The maximum zone-centre phonon frequency without LO shift and elastic constant C12 of 11 crystals of space group P-6m2 that contain carbon were calculated with PET-OMAD-S in UPET 0.3.1 and are listed below.

```
crystal     max. phonon at Γ, no LO shift (cm⁻¹)  C12 (GPa)
Ba2Ag2TeC                                  208.5        115
Cd3Pb3B2C2                                 491.0         59
Ta6AlSnC4                                  643.4        116
Ta2NbCN2                                   653.6        168
Ti4AlInC2                                  657.0         73
TiNbAlC                                    659.1         77
TaNb5C6                                    661.5        149
TiRuWC                                     690.9        156
NbW2CN2                                    693.5        208
Cd3Si3B2C2                                 733.2        114
SiC                                        915.2        103
```

- The highest maximum zone-centre phonon frequency without LO shift belongs to SiC, at 915.2 cm⁻¹. The lowest belongs to Ba2Ag2TeC, at 208.5 cm⁻¹.
- Maximum zone-centre phonon frequency without LO shift and elastic constant C12 appear unrelated in these data.
- TiNbAlC and TaNb5C6 have nearly the same maximum zone-centre phonon frequency without LO shift (659.1 cm⁻¹ and 661.5 cm⁻¹) but clearly different elastic constants C12: 77 GPa and 149 GPa.